Change in volume per atom and density of states near the Fermi level for a set of point defects in crystals that contain nitrogen

Calculations with rev-vdW-DF2, performed in CP2K, yield the change in volume per atom and density of states near the Fermi level of the 11 point defects in crystals that contain nitrogen listed below.

| crystal | crystal structure | defect | change in volume (%) | DOS within 0.4 eV of the Fermi level (states/eV per atom) |
|---|---|---|---|---|
| HfTi4CN4 | R3m | 25% Se | 14.63 | 0.426 |
| ZrTi3NbN5 | I4mm | 20% S | 13.68 | 0.420 |
| HfTi2N3 | Immm | 16.7% P | 10.68 | 0.419 |
| Ta2NbN3 | P-6 | 25% Bi | 5.88 | 0.251 |
| TaVN2 | P-6 | 16.7% Sb | 3.97 | 0.262 |
| ZrAlMoN3 | I4mm | 6.67% S | 3.43 | 0.387 |
| HfTi3N2 | Amm2 | 8.33% Sn | 2.79 | 0.536 |
| HfN | rock salt | 6.25% Cd | 1.31 | 0.277 |
| Al2Ga4PN5 | P3m1 | 5% O | 0.79 | 0.083 |
| NbWCN | P3m1 | 11.1% Ta | -0.11 | 0.250 |
| TaNb3N4 | P-6m2 | W-doped, cell of 32 atoms | -0.42 | 0.090 |

The change in volume per atom and the density of states near the Fermi level tend to rise together across the table. Of HfTi2N3 with 16.7% P and HfTi3N2 with 8.33% Sn, it is HfTi2N3 with 16.7% P that has the larger change in volume per atom (10.68 %, against 2.79 % for HfTi3N2 with 8.33% Sn). Its density of states near the Fermi level, however, is lower: 0.419 states/eV per atom against 0.536 states/eV per atom. The tendency is also violated by Ta2NbN3 with 25% Bi relative to ZrAlMoN3 with 6.67% S. With 5.88 %, the change in volume per atom of Ta2NbN3 with 25% Bi is larger than the 3.43 % of ZrAlMoN3 with 6.67% S, whereas the density of states near the Fermi level of Ta2NbN3 with 25% Bi is lower, at 0.251 states/eV per atom against 0.387 states/eV per atom. Of all crystals listed, HfTi3N2 with 8.33% Sn has the highest density of states near the Fermi level (0.536 states/eV per atom) and Al2Ga4PN5 with 5% O the lowest (0.083 states/eV per atom). Averaged over the 4 crystals that contain titanium, the density of states near the Fermi level is 0.450 states/eV per atom, compared with 0.229 states/eV per atom for the others.